# Table of density and volume per atom for crystals that contain tin

The table lists density and volume per atom for 10 crystals that contain tin, calculated with PBEsol in VASP 6.6.1.

| crystal | structure | density (g/cm³) | volume per atom (Å³) |
|---|---|---|---|
| SnSO4 | Cmmm | 5.321 | 11.17 |
| VSn3O8 | P2 | 6.495 | 11.40 |
| Mg3CdSn2O8 | Imm2 | 5.356 | 12.20 |
| SnC | Pnnm | 6.696 | 16.21 |
| Nb15Sn | Pm-3m | 8.876 | 17.68 |
| MgInAu2Sn | P-6m2 | 9.842 | 21.99 |
| Si3GeSn | R3m | 3.949 | 23.18 |
| LaCuSn | P6_3/mmc | 7.388 | 24.06 |
| ZrSn3Se8 | R-3m | 5.704 | 26.18 |
| Sn2TeSe | P4/mmm | 6.393 | 28.83 |

Density ranges from 3.949 g/cm³ for Si3GeSn to 9.842 g/cm³ for MgInAu2Sn. The values of density and volume per atom in the table are not related in a clear way. Mean atomic mass (u) divided by volume per atom (Å³), times 1.6605, gives the density in g/cm³. A close match in density between VSn3O8 and Sn2TeSe (6.495 g/cm³, 6.393 g/cm³) is accompanied by a clear difference in volume per atom (11.40 Å³, 28.83 Å³).